The table below lists the defect formation energy and outward shift of the neighbours of 7 point defects in crystals that contain antimony, all calculated with PBEsol in VASP.

```
crystal      crystal structure                                                                       defect  defect formation energy (eV)  mean outward shift of neighbours (Å)
SrZn2Sb2                 P-3m1                                          Sr-on-Zn antisite, cell of 30 atoms                         -0.22                                 0.280
Na2LiSbO4                P-6m2  Na-on-Li antisite, −1% biaxial strain in the (0001) plane, cell of 32 atoms                          0.82                                 0.168
GeSb2Te4                  R-3m                         Te vacancy (next to 3 Ge and 3 Te), cell of 27 atoms                          1.00                                -0.002
BiSb3Te3Se3                  –           Se-on-Sb antisite (next to 3 Se and 3 Te), sheet, cell of 20 atoms                          1.19                                 0.052
Ga2SbAs                   P3m1                  Sb-on-Ga antisite (next to 1 As and 3 Sb), cell of 36 atoms                          1.80                                 0.246
SbTeCl                       –                                   Te-on-Cl antisite, sheet, cell of 36 atoms                          1.94                                -0.009
Ga3Sb2P                   P3m1                                   Sb vacancy (site 2 of 2), cell of 23 atoms                          2.26                                -0.309
```

Of all the crystals in the table, the Sr-on-Zn antisite in SrZn2Sb2 has the largest outward shift of the neighbours, 0.280 Å, and the Sb vacancy in Ga3Sb2P the smallest, -0.309 Å. There is a general tendency for the outward shift of the neighbours to be smaller in crystals whose defect formation energy is higher, even if not every pair follows it. The Sb-on-Ga antisite in Ga2SbAs and the Te vacancy in GeSb2Te4 go against this tendency. The Sb-on-Ga antisite in Ga2SbAs has the higher defect formation energy (1.80 eV against 1.00 eV), yet its outward shift of the neighbours is larger: 0.246 Å against -0.002 Å. We treat the defects as neutral and take their energies for atoms exchanged with the pure elements.